The formation energy, density, bulk modulus and volume per atom given here for 14 crystals that contain carbon are calculated values, obtained with PET-OMAD-S in UPET.

| crystal | structure | formation energy (eV/atom) | density (g/cm³) | bulk modulus (GPa) | volume per atom (Å³) |
|---|---|---|---|---|---|
| CsKPtC2 | P2/c | -0.04 | 5.06 | 40 | 25.7 |
| TaSi2Ge2C | Cm | 0.29 | 6.48 | 114 | 16.8 |
| TiW2CN2 | Amm2 | -0.61 | 12.58 | 320 | 10.0 |
| HfMoCN | P-3m1 | -0.60 | 11.21 | 275 | 11.1 |
| Ta3W3C5 | Cm | -0.32 | 15.60 | 326 | 11.2 |
| Hf4SiC | Imma | -0.38 | 11.17 | 99 | 18.7 |
| TaNbC2 | P-6 | -0.16 | 10.32 | 266 | 12.0 |
| Si6SnC3 | Cm | 0.40 | 3.91 | 125 | 13.7 |
| HfTiC2 | Pmmn | -0.92 | 9.35 | 244 | 11.1 |
| W2C | CdI2 type | -0.01 | 17.01 | 310 | 12.4 |
| NbSiC2 | P6_3mc | 0.12 | 4.93 | 192 | 12.2 |
| Ta2GeC | Immm | -0.17 | 12.67 | 178 | 14.6 |
| HfNbC2 | P4/mmm | -0.85 | 10.60 | 254 | 11.6 |
| TaNb4C5 | R-3m | -0.64 | 9.24 | 275 | 11.0 |

With 326 GPa, the bulk modulus of Ta3W3C5 is the highest in the table. That of CsKPtC2, 40 GPa, is the lowest. A higher bulk modulus is in general accompanied by a smaller volume per atom.

An exception is formed by W2C and HfTiC2: W2C has the higher bulk modulus (310 GPa against 244 GPa), yet its volume per atom is larger (12.4 Å³ against 11.1 Å³). The 3 crystals that contain tungsten have a mean bulk modulus of 319 GPa, against 187 GPa for the remaining ones.